We calculated the ionisation energy, minimum direct gap and electron affinity of 16 films with (110) faces with HSE06@PBE in GPAW. The results are collected in the table below. The crystal structures were relaxed beforehand with a different method, PBE.

```
crystal        crystal structure                    film  ionisation energy (eV)  minimum direct gap (eV)  electron affinity (eV)
CsRbGeF6(110)              F-43m                   9.5 Å                    10.0                    8.107                     1.9
Li2BrCl(110)              P4/mmm                  16.0 Å                     7.8                    6.508                     1.3
CaHF(110)           half-Heusler                   7.7 Å                     5.8                    5.277                     0.8
Li2O(110)           antifluorite                  13.1 Å                     6.2                    4.860                     1.3
AlN(110)             zinc blende                  10.9 Å                     6.5                    4.040                     2.7
ZnBeSe2(110)               I-42d                   3.9 Å                     6.8                    4.026                     2.8
BaSe(110)              rock salt                   4.7 Å                     4.9                    3.240                     1.6
Cs2PtBr6(110)                  –  8 Å, Br at the surface                     7.2                    2.750                     4.5
GaN(110)             zinc blende                   4.8 Å                     6.4                    2.688                     4.2
AlP(110)             zinc blende                   7.8 Å                     6.2                    2.585                     4.1
GaP(110)             zinc blende                   7.8 Å                     5.8                    2.566                     3.9
LiInTe2(110)               I-42d                   4.6 Å                     6.0                    2.446                     3.6
SnS2(110)                  Fd-3m                   5.3 Å                     6.7                    2.106                     4.6
AgInTe2(110)               I-42d                   7.0 Å                     5.7                    1.949                     4.0
InP(110)             zinc blende                  12.6 Å                     5.6                    1.599                     4.0
NaAlAsI(110)                Fmmm                  11.7 Å                     4.7                    1.393                     3.4
```

SnS2(110) has the largest electron affinity, 4.6 eV. CaHF(110) has the smallest, 0.8 eV. The electron affinity and the minimum direct gap tend to move in opposite directions: a larger electron affinity usually goes with a smaller minimum direct gap. Cs2PtBr6(110) and NaAlAsI(110) do not follow this tendency. Cs2PtBr6(110) has the larger electron affinity (4.5 eV against 3.4 eV), but its minimum direct gap is larger (2.750 eV against 1.393 eV). The 3 crystals that contain lithium have a mean electron affinity of 2.1 eV. The mean for the other crystals is 3.3 eV.